Crystals that contain copper and their calculated volume per atom and formation energy

The volume per atom and formation energy given here for 8 crystals that contain copper were obtained by calculation, with PBEsol as the method and the unnamed code as the code.

```
crystal     structure  volume per atom (Å³)  formation energy (eV/atom)
CoCu3            C2/c                11.085                       0.112
CuPt8          I4/mmm                14.666                      -0.045
ZnCu             R-3m                12.354                      -0.066
AlCu7          I4/mmm                11.635                      -0.102
CuPd5Sn2         Pmm2                15.378                      -0.472
TaCu3Se2S2       Cmm2                20.930                      -0.559
ScZnCuSe3          Cm                23.179                      -0.826
Al2InCu3O6       C2/m                11.055                      -1.756
```

Looking at the volume per atom column, ScZnCuSe3 stands at the top with 23.179 Å³, whereas Al2InCu3O6, at 11.055 Å³, has the smallest volume per atom of the table. No clear connection between the formation energy and the volume per atom can be seen in these results.